# Calculated degree of spin polarisation near the Fermi level, Fermi velocity, maximum atomic spin moment and mean nearest-neighbour distance of crystals of space group P4/mmm that contain germanium

Calculated values of degree of spin polarisation near the Fermi level, Fermi velocity, maximum atomic spin moment and mean nearest-neighbour distance are given below for 6 crystals of space group P4/mmm that contain germanium. All calculations used PBEsol and were run in GPAW 26.7.0.

```
crystal  degree of spin polarisation (%)  mean Fermi velocity (×10⁵ m/s)  max. spin moment of an atom (μB)  mean nearest-neighbour distance (Å)
Co2SiGe                             52.2                            2.79                             0.598                                 2.45
VZn2Ge                              49.7                            2.91                             0.613                                 2.63
VGe2Pb                               0.9                            4.29                             1.444                                 2.60
VAl2Ge                               4.5                            3.94                             1.117                                 2.71
CoNiGe2                             35.1                            3.79                             0.473                                 2.51
VCd2Ge                              57.0                            3.17                             1.706                                 2.78
```

Of the crystals listed, VCd2Ge has the largest mean nearest-neighbour distance (2.78 Å) and Co2SiGe the smallest (2.45 Å). On the whole, crystals with a larger maximum atomic spin moment also have a larger mean nearest-neighbour distance. This does not hold for every pair. Co2SiGe has the larger maximum atomic spin moment (0.598 μB against 0.473 μB for CoNiGe2), yet its mean nearest-neighbour distance is smaller: 2.45 Å against 2.51 Å.